### Crystals of four elements: formation energy and volume per atom

We report here the formation energy and volume per atom of 10 crystals of four elements, each calculated with PBE in VASP 6.6.1. Some of these crystals exist only on paper, and calculations of this kind cannot tell whether all of them can be made.

| crystal | formation energy (eV/atom) | volume per atom (Å³) |
|---|---|---|
| MgZnNiAu (P4/mmm) | −0.29 | 15.2 |
| Cr4AsPC (P-62m) | −0.20 | 11.5 |
| ZnCdFeNi (Pmm2) | 0.16 | 14.4 |
| Ti4Co4SbAs3 (P-43m) | −0.77 | 15.3 |
| Si5GeSnC3 (Cm) | 0.24 | 14.6 |
| CaMnBiAs (I4/mmm) | −0.52 | 24.5 |
| In5SbAs2P2 (R3m) | −0.18 | 29.6 |
| Ca2MgZn2O5 (R3m) | −2.14 | 14.5 |
| Mg7FeCu3Rh3 (P6_3/mmc) | −0.04 | 16.7 |
| Ti6Al8Ga8Fe7 (Fm-3m) | −0.29 | 14.5 |

The volume per atom and the formation energy do not appear to be related in any systematic way here.